Results for crystals of space group P3m1 that contain carbon: lattice parameter a, formation energy and density of states near the Fermi level

The lattice parameter a, formation energy and density of states near the Fermi level of 10 crystals of space group P3m1 that contain carbon were computed in SIESTA at the vdW-DF-cx level and are listed here.

```
crystal      a (Å)  formation energy (eV/atom)  DOS within 0.2 eV of the Fermi level (states/eV per atom)
TiMo3CN3      2.86                     −1.0287                                                       0.31
Si4GeC3       3.06                      0.0533                                                       0.22
TaWC          3.08                     −0.4111                                                       0.33
Mo3Ge2Sn2C3   3.34                      0.4932                                                       0.52
Zr2Mo3Sn2C3   3.35                      0.4788                                                       0.66
Mo3Sn2Pb2C3   3.40                      0.4797                                                       0.49
GePb4C        3.62                      0.5789                                                       0.42
Si4GeC        3.65                      0.3584                                                       0.11
GeSn4C3       3.73                      0.7972                                                       0.22
GeSn4C        4.20                      0.5238                                                       0.25
```

The formation energy and the lattice parameter a mostly rise together across the table. The tendency fails for Mo3Ge2Sn2C3 and Si4GeC. Although Mo3Ge2Sn2C3 has the higher formation energy, 0.4932 eV/atom against 0.3584 eV/atom, its lattice parameter a of 3.34 Å is smaller than the 3.65 Å of Si4GeC. The highest formation energy in the table belongs to GeSn4C3, at 0.7972 eV/atom, and the lowest to TiMo3CN3, at −1.0287 eV/atom. A mean formation energy of 0.5545 eV/atom holds for the 5 crystals that contain tin. The remaining ones average −0.0898 eV/atom.